For this exercise I calculated the c-axis Drude plasma energy, volume per atom and lattice parameter c of 15 crystals of the CdI2 type with PBE, running VASP, and collected the results in the table below. Because PBE usually overestimates volumes slightly, the densities it gives are usually slightly too low.

```
crystal  c-axis Drude plasma energy (eV)  volume per atom (Å³)   c (Å)
AgW2                                 5.9                16.486  2.6558
CaSi2                                2.5                21.596  4.9370
CoRu2                                6.8                12.952  6.3703
PtTe2                                3.9                25.886  5.3707
RhTe2                                3.9                24.841  5.4889
Al2Cu                                5.7                14.761  6.2566
Sn2O                                 6.0                19.856  6.4435
IrTe2                                3.6                25.355  5.5339
Ta2C                                 3.8                13.977  4.9632
BaSi2                                3.1                25.535  5.3414
In2Cu                                6.9                21.388  6.4823
Pt2O                                 1.4                13.647  3.9154
SrSi2                                2.5                23.680  5.1649
Co2Cu                                5.8                11.253  6.2140
Ga2Cu                                6.2                15.662  6.0707
```

A larger lattice parameter c tends to come with a higher c-axis Drude plasma energy here, although the pattern is not strict. There are exceptions, such as IrTe2 and AgW2: IrTe2 has the larger lattice parameter c (5.5339 Å against 2.6558 Å), yet its c-axis Drude plasma energy is lower (3.6 eV against 5.9 eV). Among the 3 crystals that contain silicon, the c-axis Drude plasma energy averages 2.7 eV. The remaining crystals average 5.0 eV. The c-axis Drude plasma energy ranges from 1.4 eV for Pt2O up to 6.9 eV for In2Cu. Moving one element down its group gives Al2Cu 5.7 eV, Ga2Cu 6.2 eV, In2Cu 6.9 eV. The c-axis Drude plasma energy increases throughout.